The table below lists minimum direct gap and effective electron mass for 6 crystals that contain sulfur. All values were calculated with LDA in SIESTA 5.4.2. Geometry relaxation was done with a different method, PBE+D3(BJ), before these calculations.

```
crystal          minimum direct gap (eV)  electron mass (mₑ)
Mo4SeS7 (P3m1)                      1.35                0.62
MoSeS (P6_3mc)                      1.59                0.54
WMoSe2S2 (P3m1)                     1.48                0.52
W2TeS3 (Imm2)                       0.80                0.43
HfSnSe3S (P3m1)                     0.90                0.37
In4TeSeS2 (Cm)                      0.34                0.08
```

MoSeS has the largest minimum direct gap in the table, at 1.59 eV. In4TeSeS2 has the smallest, at 0.34 eV. Sorting by effective electron mass roughly sorts by minimum direct gap too. A larger effective electron mass mostly means a larger minimum direct gap. Compare Mo4SeS7 and MoSeS. Effective electron mass: 0.62 mₑ and 0.54 mₑ. Minimum direct gap: 1.35 eV and 1.59 eV. So Mo4SeS7 has the larger effective electron mass but the smaller minimum direct gap. The 3 crystals that contain molybdenum have a mean minimum direct gap of 1.47 eV. The others average 0.68 eV.